Calculated density of states near the Fermi level and Fermi velocity of crystals of two elements

For 19 crystals of two elements, the density of states near the Fermi level and Fermi velocity come from calculations with LDA (VWN) in FLEUR. The table collects them. All structures come from an earlier relaxation with PBEsol. The calculations do not give the mean atomic mass. It is derived from the formula of each crystal.

```
crystal               mean atomic mass (u)  DOS within 0.2 eV of the Fermi level (states/eV per atom)  mean Fermi velocity (×10⁵ m/s)
SrHg (CsCl type)                       144                                                      0.613                             6.4
TaMo (CsCl type)                       138                                                      0.580                             8.2
YSe (rock salt)                         84                                                      0.494                             8.5
CdAu (CsCl type)                       155                                                      0.249                            15.3
Ti3Zn (Pmm2)                            52                                                      1.063                             1.5
TiW3 (R-3m)                            150                                                      0.839                             5.0
HfAu2 (I4/mmm)                         191                                                      0.486                             3.0
LaMg (CsCl type)                        82                                                      1.019                             3.7
YZn (CsCl type)                         77                                                      1.168                             2.8
Ni2Cu (I4/mmm)                          60                                                      1.421                             2.2
TiW2 (Fmmm)                            139                                                      0.987                             4.6
NiS (rock salt)                         45                                                      0.657                             7.1
Zr3Si (Cu3Au type)                      75                                                      1.045                             3.6
LiZn (Fd-3m)                            36                                                      0.304                            10.1
ScZr3 (Cu3Au type)                      80                                                      1.467                             3.6
NbW3 (P4/mmm)                          161                                                      0.385                             8.1
Ga2Pt (antifluorite)                   112                                                      0.405                            10.1
SnH (P4_2/mmc)                          60                                                      0.294                            12.2
CoIr (P-3m1)                           126                                                      1.006                             3.8
```

Of all crystals in the table, ScZr3 has the highest density of states near the Fermi level and CdAu the lowest. Crystals with a higher density of states near the Fermi level mostly have a lower Fermi velocity. Compare TiW3 with HfAu2. The density of states near the Fermi level is 0.839 states/eV per atom for TiW3 and 0.486 states/eV per atom for HfAu2. The Fermi velocity is 5.0 ×10⁵ m/s for TiW3 and 3.0 ×10⁵ m/s for HfAu2, so it is higher for the crystal with the higher density of states near the Fermi level.